**Table of electron affinity, ionisation energy and minimum direct gap for films that contain titanium**

CP2K 2026.2 was used to calculate electron affinity, ionisation energy and minimum direct gap at the PBE level for 8 films that contain titanium, and the table reports the values obtained. The crystal structures were relaxed beforehand with r2SCAN.

```
crystal         crystal structure    film  electron affinity (eV)  ionisation energy (eV)  minimum direct gap (eV)
TiGeO4(010)                  Cmmm   9.8 Å                    6.60                   7.357                     0.76
ZrTiO4(100)                  Pmma   9.7 Å                    4.29                   6.514                     2.67
K2TiF6(10-10)               P-3m1  19.8 Å                    2.41                   7.331                     4.93
Zr2HfTiO8(010)               Cmmm  10.3 Å                    5.34                   6.894                     1.72
TiSiO4(100)                  C2/m   4.4 Å                    4.40                   5.996                     1.68
MgTiO3(001)                  C2/m  12.7 Å                    3.75                   6.637                     2.93
Li2TiF6(001)             P4_2/mnm  13.6 Å                    3.72                   8.301                     4.60
MgTi2O5(001)                 Cmcm  10.0 Å                    3.94                   6.153                     2.59
```

The largest electron affinity in the table belongs to TiGeO4(010) (6.60 eV), the smallest to K2TiF6(10-10) (2.41 eV). In general, where the electron affinity is larger, the minimum direct gap is smaller.

The tendency does not hold for ZrTiO4(100) compared with MgTi2O5(001). Although the electron affinity of ZrTiO4(100) is larger (4.29 eV against 3.94 eV), its minimum direct gap, 2.67 eV, is larger than the 2.59 eV of MgTi2O5(001). A close match in electron affinity between MgTiO3(001) and Li2TiF6(001) (3.75 eV, 3.72 eV) is accompanied by a clear difference in minimum direct gap (2.93 eV, 4.60 eV).